None of the values in this table are measured. The density and maximum zone-centre phonon frequency without LO shift of these 7 crystals that contain calcium come from PET-MAD-S 1.6 calculations carried out in UPET.

```
crystal                    density (g/cm³)  max. phonon at Γ, no LO shift (cm⁻¹)
CaAs2C (R-3m)                        2.860                                  1175
Ca3SnO (Pm-3m)                       3.778                                   292
CaAuBi (half-Heusler)                8.919                                   173
CaSnNCl (R3m)                        4.012                                   479
CaHgF3 (R3c)                         5.984                                   416
CaLiF3 (cubic perovskite)            3.420                                   593
Ca3Ag3AsP2 (P-6)                     5.251                                   251
```

If we sort the table by density, CaAuBi comes out on top with 8.919 g/cm³ and CaAs2C at the bottom with 2.860 g/cm³. In most cases, going to a crystal with a higher maximum zone-centre phonon frequency without LO shift brings a lower density. A counterexample is CaSnNCl, which has a higher maximum zone-centre phonon frequency without LO shift than Ca3SnO (479 cm⁻¹ against 292 cm⁻¹) and still a density that is higher (4.012 g/cm³ against 3.778 g/cm³).